Calculations with PBEsol in VASP supplied the density of states near the Fermi level and net spin moment per atom shown for the 10 films with (11-20) faces in this table.

<table>
<tr><th>crystal</th><th>crystal structure</th><th>film</th><th>DOS within 0.2 eV of the Fermi level (states/eV per atom)</th><th>net moment per atom (μB)</th></tr>
<tr><td>MgMnMo2N4(11-20)</td><td>P-3m1</td><td>4.3 Å</td><td>0.565</td><td>0.19</td></tr>
<tr><td>CaMn2P2(11-20)</td><td>P-3m1</td><td>3.7 Å</td><td>0.582</td><td>1.26</td></tr>
<tr><td>TaVN2(11-20)</td><td>P-6m2</td><td>4.3 Å</td><td>0.671</td><td>0.26</td></tr>
<tr><td>CoCu2Ag(11-20)</td><td>P-6m2</td><td>7.8 Å</td><td>0.736</td><td>0.42</td></tr>
<tr><td>CoNiPt2Si2(11-20)</td><td>R3m</td><td>5.7 Å</td><td>0.773</td><td>0.13</td></tr>
<tr><td>GdZnSi(11-20)</td><td>P-6m2</td><td>8.2 Å</td><td>0.823</td><td>2.44</td></tr>
<tr><td>TiTaSiGe(11-20)</td><td>–</td><td>7 Å, Ge at the surface</td><td>0.826</td><td>0.02</td></tr>
<tr><td>Fe2TeSe(11-20)</td><td>P-6m2</td><td>7.8 Å</td><td>1.154</td><td>0.74</td></tr>
<tr><td>FeCoPt(11-20)</td><td>P3m1</td><td>4.0 Å</td><td>1.357</td><td>1.71</td></tr>
<tr><td>Ce2SO2(11-20)</td><td>P-3m1</td><td>3.9 Å</td><td>2.731</td><td>0.40</td></tr>
</table>

Whatever the net spin moment per atom, the density of states near the Fermi level varies without any evident dependence on it in this set. Of the crystals in the table, Ce2SO2(11-20) has the highest density of states near the Fermi level, at 2.731 states/eV per atom, and MgMnMo2N4(11-20) has the lowest, at 0.565 states/eV per atom.